**Maximum atomic spin moment and gap between filled and empty levels, calculated for point defects in crystals that contain chromium**

Below are 6 point defects in crystals that contain chromium with their maximum atomic spin moment and gap between filled and empty levels. All values were calculated with r2SCAN+rVV10 using VASP 6.6.1.

```
crystal  crystal structure                             defect  max. spin moment of an atom (μB)  gap between filled and empty levels (eV)
CrO3                  Ama2         Cl-doped, cell of 32 atoms                              0.47                                       0.1
CrBr3                  R-3  Br interstitial, cell of 33 atoms                              3.05                                       1.1
CrPS4                 C2/m       Cr vacancy, cell of 35 atoms                              2.97                                       0.0
CrCl3                  R-3       Cl vacancy, cell of 31 atoms                              3.33                                       0.6
CrClO                 Pmmn   O interstitial, cell of 25 atoms                              2.92                                       1.5
CrSBr                 Pmmn       Cr vacancy, cell of 35 atoms                              3.05                                       0.2
```

Of all the entries, the Cl vacancy in CrCl3 has the largest maximum atomic spin moment, at 3.33 μB. The smallest maximum atomic spin moment, 0.47 μB, is found for Cl-doped CrO3. In this table the gap between filled and empty levels and the maximum atomic spin moment show no clear relation.